The 17 crystals that contain titanium in the table come with their minimum direct gaps. These are PW91 results from GPAW 26.7.0. The crystal structures were relaxed beforehand with PBE. The mean atomic mass is not a calculated result. It follows from the formula.

```json
[
  {"crystal": "BaTiO3", "structure": "R3m", "minimum direct gap (eV)": 3.0, "mean atomic mass (u)": 46.6},
  {"crystal": "SrTi2PbO6", "structure": "I4mm", "minimum direct gap (eV)": 2.1, "mean atomic mass (u)": 48.7},
  {"crystal": "ZrHfTi2O8", "structure": "C222", "minimum direct gap (eV)": 2.2, "mean atomic mass (u)": 41.1},
  {"crystal": "ZrTiO4", "structure": "P2_1/m", "minimum direct gap (eV)": 2.8, "mean atomic mass (u)": 33.8},
  {"crystal": "Ti3Bi4O12", "structure": "C2/m", "minimum direct gap (eV)": 2.4, "mean atomic mass (u)": 61.7},
  {"crystal": "ZrTiGe2O6", "structure": "P4/mmm", "minimum direct gap (eV)": 1.5, "mean atomic mass (u)": 38.0},
  {"crystal": "TiSnPb2O6", "structure": "Pmm2", "minimum direct gap (eV)": 1.9, "mean atomic mass (u)": 67.7},
  {"crystal": "ZrTiSn2O6", "structure": "P4mm", "minimum direct gap (eV)": 2.4, "mean atomic mass (u)": 47.3},
  {"crystal": "Zr2HfTiO8", "structure": "P-4m2", "minimum direct gap (eV)": 2.3, "mean atomic mass (u)": 44.7},
  {"crystal": "Ti2SnPb3O9", "structure": "P-3m1", "minimum direct gap (eV)": 2.6, "mean atomic mass (u)": 65.3},
  {"crystal": "TiSnO4", "structure": "Cmmm", "minimum direct gap (eV)": 1.6, "mean atomic mass (u)": 38.4},
  {"crystal": "Sr2TiSnO6", "structure": "P4/mmm", "minimum direct gap (eV)": 2.3, "mean atomic mass (u)": 43.8},
  {"crystal": "ZrTiS4", "structure": "P2_1/m", "minimum direct gap (eV)": 0.6, "mean atomic mass (u)": 44.6},
  {"crystal": "Ca2TiSnO6", "structure": "Amm2", "minimum direct gap (eV)": 3.3, "mean atomic mass (u)": 34.3},
  {"crystal": "SrTi2PbO6", "structure": "P4/mmm", "minimum direct gap (eV)": 2.0, "mean atomic mass (u)": 48.7},
  {"crystal": "ZrTiSn2O6", "structure": "R3m", "minimum direct gap (eV)": 2.3, "mean atomic mass (u)": 47.3},
  {"crystal": "TiSnPb2O6", "structure": "P4/mmm", "minimum direct gap (eV)": 1.9, "mean atomic mass (u)": 67.7}
]
```

Ca2TiSnO6 has the largest minimum direct gap here (3.3 eV). ZrTiS4 has the smallest (0.6 eV). Knowing the minimum direct gap tells little about the mean atomic mass here.